The work function and net spin moment per atom shown here were calculated for 17 films with (110) faces with GPAW at the PBEsol level.

| crystal | crystal structure | film | work function (eV) | net moment per atom (μB) |
|---|---|---|---|---|
| NiCu(110) | CsCl type | 9.8 Å | 5.085 | 0.1 |
| MnFeNi2(110) | Pmmm | 6.0 Å | 4.887 | 1.8 |
| Fe(110) | bcc | 13.8 Å | 4.968 | 2.2 |
| VFe(110) | CsCl type | 4.0 Å | 4.706 | 0.0 |
| MnFe(110) | CsCl type | 5.9 Å | 5.025 | 1.7 |
| Fe5Co3Ru2(110) | – | 10 Å, Ru at the surface | 5.140 | 2.0 |
| MnPtAs(110) | half-Heusler | 4.2 Å | 4.505 | 1.4 |
| MnPd(110) | CsCl type | 13.0 Å | 4.610 | 2.2 |
| Fe2NiSi(110) | F-43m | 7.9 Å | 4.894 | 1.2 |
| Co(110) | fcc | 9.8 Å | 4.513 | 1.7 |
| Fe3Ni2(110) | C2/m | 11.2 Å | 4.798 | 1.7 |
| FeNiPt2(110) | – | 8 Å, Ni at the surface | 5.155 | 1.1 |
| FeCo3(110) | Pmmm | 8.0 Å | 5.213 | 1.9 |
| TiAlAg2(110) | – | 8 Å, Ti at the surface | 4.269 | 0.3 |
| MnRh2Ge(110) | Heusler | 6.4 Å | 4.701 | 1.0 |
| FeCoNi(110) | I4mm | 3.5 Å | 4.685 | 1.8 |
| Fe4Ni(110) | I4/m | 13.3 Å | 4.196 | 2.3 |

The table shows no clear relation between net spin moment per atom and work function. The mean work function is 4.879 eV among the 11 crystals that contain iron and 4.614 eV among the others.